### Volume per atom, formation energy and band gap, calculated for crystals of space group C2/m

Below are 8 crystals of space group C2/m with their volume per atom, formation energy and band gap. All values were calculated with r2SCAN using VASP.

```
crystal     volume per atom (Å³)  formation energy (eV/atom)  band gap (eV)
La2TeSO2                  21.616                     -2.7914           0.58
HfTaSi4                   15.505                     -0.3901           0.00
VWSi4                     13.010                     -0.3542           0.00
NbAs2                     18.191                     -0.6197           0.00
Sc2AlAg3O6                12.845                     -2.4034           2.27
TaNbSe5                   28.487                     -0.4991           0.00
YSc4AlN6                  11.553                     -1.9352           0.61
SrCaCd4As4                25.119                     -0.7601           0.68
```

On the whole, the band gap falls as the formation energy rises. Compare SrCaCd4As4 with La2TeSO2: the formation energy is -0.7601 eV/atom against -2.7914 eV/atom, so higher for SrCaCd4As4, while the band gap of SrCaCd4As4 is larger, 0.68 eV against 0.58 eV. Some of these crystals exist only on paper, and calculations like these do not show which of them can be made.